# Computed values for crystals that contain tin: formation energy, elastic constant C13 and minimum optical phonon frequency

These are my PET-OMat-S+D3(BJ) results from UPET for 11 crystals that contain tin, listing the formation energy, elastic constant C13 and minimum optical phonon frequency of each.

```
crystal,formation energy (eV/atom),C13 (GPa),min. optical phonon at Γ (cm⁻¹)
MgCdSn2P4 (I-4),-0.1895,50,65.5
SnPbAs2 (R3m),0.0883,15,22.6
SnS2 (CdI2 type),-0.5478,15,199.6
Sn3N4 (P31c),0.1601,65,51.9
Cu2SnPbSe4 (I-4),-0.1986,43,17.6
Ga2CdSnAs4 (I-42m),-0.1544,49,38.3
Si7SnC8 (R3m),-0.1053,55,79.5
V2Sn2SeS7 (P3m1),-0.6392,15,20.0
Li2CdSnS4 (I-42m),-0.9641,34,69.8
Sn3SeS5 (R3),-0.5161,12,70.4
ZrHfSnSe6 (P3m1),-1.0188,12,21.1
```

I get the highest formation energy for Sn3N4, 0.1601 eV/atom, and the lowest formation energy for ZrHfSnSe6, -1.0188 eV/atom. I see a tendency for a higher formation energy to come with a higher elastic constant C13, with a few entries that don't follow it.

One case that doesn't fit is SnPbAs2 compared with MgCdSn2P4. The formation energy of SnPbAs2 is 0.0883 eV/atom and that of MgCdSn2P4 is -0.1895 eV/atom, but the elastic constant C13 of SnPbAs2 (15 GPa) is lower than the 50 GPa of MgCdSn2P4. I get a mean formation energy of -0.6668 eV/atom for the 4 crystals that contain sulfur and -0.2026 eV/atom for all others.